This table contains calculated density and volume per atom for 11 crystals that contain silicon. Method: PBEsol. Code: VASP. The column of mean atomic mass is obtained directly from the composition.

| crystal | structure | mean atomic mass (u) | density (g/cm³) | volume per atom (Å³) |
|---|---|---|---|---|
| Si3N4 | P-43m | 20.0 | 3.4 | 9.89 |
| HfSi7 | P-43m | 46.9 | 3.6 | 21.92 |
| SrCuSi | P6_3/mmc | 59.8 | 4.5 | 22.07 |
| HfSiO4 | P-4m2 | 45.1 | 7.6 | 9.84 |
| SiO2 | P6_422 | 20.0 | 2.4 | 13.83 |
| RuSi | CsCl type | 64.6 | 8.7 | 12.33 |
| TiSi | Pnma | 38.0 | 4.3 | 14.50 |
| SiO2 | P3_121 | 20.0 | 2.6 | 12.83 |
| SrAlSi | P-6m2 | 47.6 | 3.3 | 24.15 |
| Co2Si | Pnma | 48.7 | 7.9 | 10.26 |
| SiO2 | I-42d | 20.0 | 2.2 | 15.30 |

RuSi has the highest density in the table, 8.7 g/cm³. The lowest is that of SiO2 (I-42d), 2.2 g/cm³. The table shows a broad positive relation between mean atomic mass and density: a higher mean atomic mass usually accompanies a higher density. A deviation: SrAlSi has mean atomic mass 47.6 u and density 3.3 g/cm³, while TiSi has mean atomic mass 38.0 u and density 4.3 g/cm³. Although the mean atomic mass of SrAlSi is higher, its density is lower. Although its atoms are heavier, SrAlSi is less dense than TiSi. The reason is the volume per atom, which is 24.15 Å³ for SrAlSi and 14.50 Å³ for TiSi.